**Summary of isotopically pure lattice thermal conductivity at 300 K and formation energy for crystals of space group I-42m that contain tellurium**

This memo collects calculated isotopically pure lattice thermal conductivity at 300 K and formation energy for 12 crystals of space group I-42m that contain tellurium. The calculations were run with r2SCAN in the unnamed code.

```
crystal,"lattice thermal conductivity at 300 K, single isotopes (W/(m K))",formation energy (eV/atom)
CdAg2SiTe4,1,-0.2215
Cu2HgGeTe4,3,-0.1477
AlAgHg2Te4,1,-0.3175
InAgHg2Te4,1,-0.2865
MgAg2SnTe4,1,-0.3813
CdAg2GeTe4,1,-0.2091
TlAgHg2Te4,1,-0.1826
CdAg2SnTe4,2,-0.2685
ZnCu2GeTe4,10,-0.2282
CdCu2GeTe4,6,-0.2284
MgCu2GeTe4,7,-0.3362
Cu3SbTe4,6,-0.0902
```

The highest formation energy in the table belongs to Cu3SbTe4 (-0.0902 eV/atom), and the lowest belongs to MgAg2SnTe4 (-0.3813 eV/atom). There is no clear connection between the formation energy and the isotopically pure lattice thermal conductivity at 300 K of these crystals.

The series CdAg2SiTe4 -0.2215 eV/atom, CdAg2GeTe4 -0.2091 eV/atom, CdAg2SnTe4 -0.2685 eV/atom replaces one element by the next one down its group. The formation energy does not change in a single direction along it. ZnCu2GeTe4 and CdCu2GeTe4 have nearly the same formation energy (-0.2282 eV/atom and -0.2284 eV/atom), yet their values of isotopically pure lattice thermal conductivity at 300 K differ clearly: 10 W/(m K) and 6 W/(m K).